We ran PBEsol calculations in SIESTA on 9 crystals of space group P4/mmm, and the table shows the resulting formation energy and density of states at the Fermi level.

| crystal | formation energy (eV/atom) | DOS at the Fermi level (states/eV per atom) |
|---|---|---|
| NbRu2PbO6 | -1.01 | 0.78 |
| HfRu2PbO6 | -1.35 | 0.62 |
| ZrNbSn2O6 | -2.24 | 0.41 |
| ZrNbGe2O6 | -2.02 | 0.40 |
| ZrNbCN | -1.37 | 0.35 |
| AgHg2N | 0.79 | 0.26 |
| Na2AgN | 0.13 | 0.26 |
| Zr2CN | -1.63 | 0.24 |
| Ba2ZrNbO6 | -3.28 | 0.21 |

The formation energy does not follow the density of states at the Fermi level in any recognisable pattern across this set.